This table reports calculated band gap and mean nearest-neighbour distance for 13 crystals that contain oxygen. The calculations were made with MS-PBEl in VASP 6.6.1. The column of mean atomic masses is derived from the formulas alone.

```
crystal      structure  band gap (eV)  mean nearest-neighbour distance (Å)  mean atomic mass (u)
CeSnO4          P4/nmm          1.046                               2.2741                  53.8
SrMnTeO6          P312          2.037                               1.9918                  40.7
SnO2              Pa-3          1.040                               2.0999                  50.2
NbO2              Pa-3          0.000                               2.0711                  41.6
YScV2O8            I-4          2.742                               1.8334                  30.3
BeO        zinc blende          7.451                               1.6563                  12.5
ScTaO4            Cmmm          2.812                               2.0074                  48.3
TiO2          P4_2/mnm          2.180                               1.9625                  26.6
TiSiO4           I-4m2          2.446                               1.8068                  23.3
CeO2          fluorite          2.079                               2.3580                  57.4
BaSc2SnO6       P4/mmm          0.000                               2.2144                  44.2
SnO2          P4_2/nmc          1.069                               2.0436                  50.2
Ba2ZrTiO6       P4/mmm          2.148                               2.1940                  51.0
```

As a tendency, the band gap and the mean nearest-neighbour distance run in opposite directions: the crystals whose band gap is larger mostly have a mean nearest-neighbour distance that is smaller. The tendency does not hold for CeO2 and NbO2. The band gap is 2.079 eV for CeO2 and 0.000 eV for NbO2, so it is larger for CeO2, whereas the mean nearest-neighbour distance of CeO2 (2.3580 Å) is larger than that of NbO2 (2.0711 Å). The mean band gap is 0.789 eV for the 4 crystals that contain tin and 2.655 eV for the others.

Such calculations cannot establish that all of these crystals can be made. Some of them have only been described on paper.